## Crystals that contain gallium: calculated shear modulus and effective electron mass

This table gives the shear modulus and effective electron mass for 12 crystals that contain gallium. The values come from calculations with r2SCAN+rVV10, done in the unnamed plane-wave code. Some of these crystals exist only on paper. Calculations like these do not show whether they can be made.

```
crystal	shear modulus (GPa)	electron mass (mₑ)
GaIn3Se3S (P3m1)	16.48	0.1
GaIn3Se3S (Pm)	16.99	0.1
GaInSe2 (P6_3mc)	17.14	0.1
Ga3InTeSe3 (P3m1)	17.74	0.1
GaInS2 (P6_3mc)	19.64	0.2
Ga2In3P5 (I-4m2)	40.83	0.1
Al2GaAs3 (Cmc2_1)	44.35	0.3
AlGa2In2P5 (I-4m2)	44.45	0.4
ScAlGa2O6 (P-6m2)	58.86	0.3
YGaInN3 (P3m1)	73.22	0.2
YGa2N3 (P-3m1)	91.33	0.3
Al2Ga3InN6 (P31m)	107.11	0.2
```

The table shows a link between the two properties. A higher shear modulus mostly comes with a larger effective electron mass. Al2Ga3InN6 and AlGa2In2P5 go against this tendency. The shear modulus of Al2Ga3InN6 is higher, 107.11 GPa against 44.45 GPa. Yet its effective electron mass is smaller, 0.2 mₑ against 0.4 mₑ.

Likewise, YGaInN3 has a higher shear modulus than Al2GaAs3 (73.22 GPa and 44.35 GPa). Its effective electron mass does not follow. It is smaller, with 0.2 mₑ for YGaInN3 and 0.3 mₑ for Al2GaAs3. The 3 crystals that contain nitrogen have a mean shear modulus of 90.55 GPa. For the others, the mean is 30.72 GPa.